Band gaps of crystals that contain lutetium

The table below lists the band gaps of 13 crystals that contain lutetium, calculated with HSE06@PBE in GPAW. I should mention that the geometries were relaxed with r2SCAN before these calculations were done. The mean atomic mass is given by the formula alone, so it is not a calculated result.

```
crystal            band gap (eV)  mean atomic mass (u)
CsLuCdSe3 (Cmcm)            2.98                   110
CsLuSeS (P2/m)              2.78                   105
LuAlGa2Se6 (R3)             0.94                    82
Lu3InO6 (Pm)                3.99                    74
LaLuO3 (P3m1)               5.97                    72
LuOF (R-3m)                 7.00                    70
LuSbO3 (R-3)                4.32                    69
LuInO3 (R-3)                4.54                    68
Lu2TaNbO8 (Immm)            4.41                    63
Lu2Si2O7 (Fd-3m)            7.17                    47
LaLuAl2O6 (P-3m1)           5.19                    46
LuYAl2O6 (R3)               6.11                    41
LuYSi2O7 (C2/m)             6.63                    39
```

On the whole, the mean atomic mass tends to be lower where the band gap is larger. Compare LuOF and LaLuAl2O6: the band gap is larger for LuOF (7.00 eV, against 5.19 eV), but the mean atomic mass is higher (70 u, against 46 u).